The table lists 16 crystals of space group P3m1 together with their elastic constant C13 and elastic constant C33, as calculated with PBE in the unnamed code. The mean atomic mass is not a calculated result. It follows directly from the formula.

| crystal | mean atomic mass (u) | C13 (GPa) | C33 (GPa) |
|---|---|---|---|
| ZnSnSeS | 74 | 4.1 | 10.46 |
| CdHg2Te2Se | 141 | 23.9 | 62.46 |
| Hg6TeSe5 | 144 | 26.6 | 69.49 |
| Cd6TeSe5 | 100 | 29.2 | 70.21 |
| Cd2TeS | 96 | 28.4 | 71.72 |
| Mg4SiSn3P8 | 46 | 28.8 | 98.15 |
| Zn6TeSe5 | 76 | 29.3 | 106.25 |
| In2AsP | 84 | 27.3 | 106.32 |
| MgCd3O4 | 53 | 80.4 | 144.52 |
| ZnCdO2 | 52 | 83.2 | 180.11 |
| MgZn3O4 | 36 | 88.9 | 186.21 |
| TiAlAg | 61 | 62.0 | 186.40 |
| Si3Ge2C | 40 | 41.1 | 231.85 |
| ScAl3In2N6 | 37 | 102.0 | 261.43 |
| AlRh | 65 | 79.4 | 327.51 |
| InBPN | 43 | 49.3 | 347.80 |

On the whole, the elastic constant C33 follows the elastic constant C13 upward, although some crystals may not fit the trend. MgZn3O4 and InBPN go against this. The elastic constant C13 of MgZn3O4 is higher (88.9 GPa versus 49.3 GPa), but its elastic constant C33, 186.21 GPa, is lower than the 347.80 GPa of InBPN.

For the 3 crystals that contain oxygen, the elastic constant C13 comes to 84.2 GPa on average, against 40.9 GPa for the remaining ones. Compare MgCd3O4 and AlRh. Their elastic constant C13 values, 80.4 GPa and 79.4 GPa, are nearly equal, whereas their elastic constant C33 values, 144.52 GPa and 327.51 GPa, are clearly apart.